**Effective electron mass and mean nearest-neighbour distance for a set of crystals of two elements**

Listed below are 14 crystals of two elements with their effective electron mass and mean nearest-neighbour distance. The values were calculated in GPAW at the PBE+D3(BJ) level. The column of mean atomic mass was derived from the formulas alone.

\begin{tabular}{lrrrr}
\hline
crystal & structure & electron mass (mₑ) & mean atomic mass (u) & mean nearest-neighbour distance (Å) \\
\hline
BiI & C2/m & 0.155 & 167.94 & 3.0879 \\
CsAu & CsCl type & 0.242 & 164.94 & 3.6817 \\
HgI2 & P4\_2/nmc & 0.184 & 151.46 & 2.8436 \\
PbO & P4/nmm & 0.313 & 111.60 & 2.3335 \\
CuI & P3m1 & 0.212 & 95.22 & 2.6063 \\
BaS & rock salt & 0.425 & 84.70 & 3.1883 \\
YBr3 & C2/m & 0.969 & 82.15 & 2.7934 \\
MgTe & wurtzite & 0.178 & 75.95 & 2.7740 \\
HfS3 & P2\_1/m & 0.647 & 68.67 & 2.3418 \\
SeS2 & C2 & 0.321 & 47.70 & 2.1447 \\
BAs & zinc blende & 0.294 & 42.87 & 2.0650 \\
PCl5 & P2\_1/c & 1.427 & 34.70 & 2.0789 \\
NiO2 & P-3m1 & 0.830 & 30.23 & 1.8799 \\
NiO2 & R-3m & 1.036 & 30.23 & 1.8796 \\
\hline
\end{tabular}

- Of the crystals in the table, PCl5 had the largest effective electron mass, at 1.427 mₑ, and BiI the smallest, at 0.155 mₑ.
- In most cases, a larger effective electron mass went with a lower mean atomic mass.
- The tendency did not hold for PbO and MgTe. PbO had an effective electron mass of 0.313 mₑ and a mean atomic mass of 111.60 u, while MgTe had 0.178 mₑ and 75.95 u, so the larger effective electron mass came with the higher mean atomic mass.
- The values for YBr3 and BAs did not follow the tendency either. The effective electron mass was 0.969 mₑ for YBr3 and 0.294 mₑ for BAs, so it was larger for YBr3, and yet the mean atomic mass of YBr3, at 82.15 u, was higher than the 42.87 u of BAs.